This table gives calculated values of the volume per atom and density for 9 crystals of space group P3m1 that contain carbon. All calculations were carried out with PET-OMAD-S in UPET 0.3.1.

```
crystal     volume per atom (Å³)  density (g/cm³)
TaC                        13.76             11.6
HfSiC2                     13.00              7.4
GeSnC                      17.93              6.3
HfSi3C4                    11.64              5.5
SiGe5C2                    16.49              5.2
SiGe6C                     19.53              5.1
ZrSiC2                     13.19              4.5
ZrSi7Ge4C4                 14.70              4.4
TiSiC2                     11.60              3.6
```

For this set of crystals, the volume per atom neither rises nor falls consistently with the density. The density of a crystal is its mean atomic mass divided by its volume per atom. With the mass in u and the volume in Å³, multiplying by 1.6605 gives the density in g/cm³. The mean volume per atom is 17.16 Å³ among the 4 crystals that contain germanium and 12.64 Å³ among the remainder.